## Results for films with (001) faces: surface energy and minimum direct gap

For 8 films with (001) faces, the surface energy and minimum direct gap were calculated in VASP at the PBEsol level and are listed in the table.

```
crystal       crystal structure    film  surface energy (J/m²)  minimum direct gap (eV)
ScGaN2(001)               Fd-3m   8.7 Å                    1.1                     1.66
Ba2SnO4(001)             I4/mmm  19.9 Å                    0.5                     2.56
MgZnO2(001)            I4_1/amd  10.6 Å                    0.9                     2.81
SiN2(001)                  Pa-3   4.4 Å                    2.4                     2.92
SiGeN2O(001)               P2_1  19.2 Å                    1.6                     3.03
Cs3HF2(001)                Immm   6.4 Å                    0.3                     3.08
ZrO2(001)              I4_1/amd  10.7 Å                    1.2                     3.29
KSbF6(001)                Fm-3m   4.5 Å                    0.1                     5.46
```

Across the table the minimum direct gap ranges from 1.66 eV for ScGaN2(001) to 5.46 eV for KSbF6(001). The surface energy varies without a clear pattern when the crystals are ordered by minimum direct gap. Similar minimum direct gaps do not imply similar surface energies: SiGeN2O(001) and Cs3HF2(001) have minimum direct gaps of 3.03 eV and 3.08 eV but surface energies of 1.6 J/m² and 0.3 J/m².